Worked example on crystals that contain cobalt: formation energy, density and minimum optical phonon frequency

We calculated the formation energy, density and minimum optical phonon frequency for 8 crystals that contain cobalt with SevenNet-0 in SevenNet 0.13.0. The results are given in the table.

| crystal | structure | formation energy (eV/atom) | density (g/cm³) | min. optical phonon at Γ (cm⁻¹) |
|---|---|---|---|---|
| Fe2Co2Ni | R3m | 0.067 | 8.5 | 62.86 |
| Mn2Co3Pt | Cmmm | −0.007 | 11.0 | −50.06 |
| FeCoNiRe | Pmmm | −0.012 | 12.8 | 103.30 |
| AlCoNi | half-Heusler | −0.013 | 5.8 | 214.00 |
| Co4NiGe | P-6m2 | −0.013 | 9.0 | −76.12 |
| Al6CoCu4Ru | P2/m | −0.289 | 5.8 | −59.58 |
| Ti2CoNi2Si4 | P3m1 | −0.630 | 5.1 | 57.84 |
| ErMnCoSi2 | I-4m2 | −0.741 | 7.5 | 121.14 |

We found no clear connection between density and minimum optical phonon frequency among these crystals.

In the table of phonon frequencies, a negative value stood for an imaginary frequency, which meant that the structure was not stable in this form. It should be kept in mind that calculations like these do not show whether all of these crystals can be made. Some exist only on paper.